The following table gives calculated formation energy and density for 11 crystals that contain sulfur. The calculations used SevenNet-0 as implemented in SevenNet 0.13.0.

| crystal | formation energy (eV/atom) | density (g/cm³) |
|---|---|---|
| CaCu2S2 (P-3m1) | −0.94 | 4.4 |
| CdAg2GeSe2S2 (Fmm2) | −0.33 | 5.1 |
| TaSbS5 (I4mm) | −0.15 | 3.1 |
| Cd4Te2SeS (Pm) | −0.54 | 5.3 |
| Sn6SeS5 (P2/m) | −0.41 | 5.2 |
| LuAsS4 (I4_1/amd) | −0.75 | 4.3 |
| CdHgS2 (R3m) | −0.38 | 5.9 |
| Mg2Zn2SeS3 (P3m1) | −1.05 | 3.3 |
| BaSrZr2S6 (P-6m2) | −1.70 | 3.9 |
| Mn3TeS2 (P3m1) | −0.36 | 3.9 |
| Zn5Se2S3 (Cm) | −0.77 | 4.5 |

No consistent trend connects the density with the formation energy in this table. The formation energy is highest for TaSbS5, with −0.15 eV/atom, and lowest for BaSrZr2S6, with −1.70 eV/atom.